**Energy above the bulk and mean nearest-neighbour distance of sheets that contain tellurium: calculated values**

The following table presents the energy above the bulk and mean nearest-neighbour distance of 11 sheets that contain tellurium, as calculated with PET-MAD-S 1.6+D3(BJ) using UPET.

```
crystal	form	energy above the bulk (J/m²)	mean nearest-neighbour distance (Å)
ScBi2SbTe6	2 layers	0.346	2.971
Bi4Te2Se3S	2 layers	0.332	2.914
Sb4Te4SeS	single layer	0.383	2.879
Sb6Te4Se4S	single layer	0.346	2.878
Bi3SbTe3S3	2 layers	0.329	2.876
ScBiSb2Te3Se3	2 layers	0.339	2.811
In2TeSe	3 layers	0.284	2.742
Ga3In3Te2Se4	single layer	0.283	2.551
Ga3Te2Se	2 layers	0.271	2.499
WMoTeS3	single layer	0.489	2.449
W3TeS5	single layer	0.448	2.440
```

The mean nearest-neighbour distance does not follow the energy above the bulk in any recognizable way across the crystals listed. The values of the energy above the bulk span the interval between 0.271 J/m², found for Ga3Te2Se, and 0.489 J/m², found for WMoTeS3. Taken as a group, the 7 crystals that contain selenium reach a mean energy above the bulk of 0.320 J/m². The mean for the rest of the table is 0.403 J/m².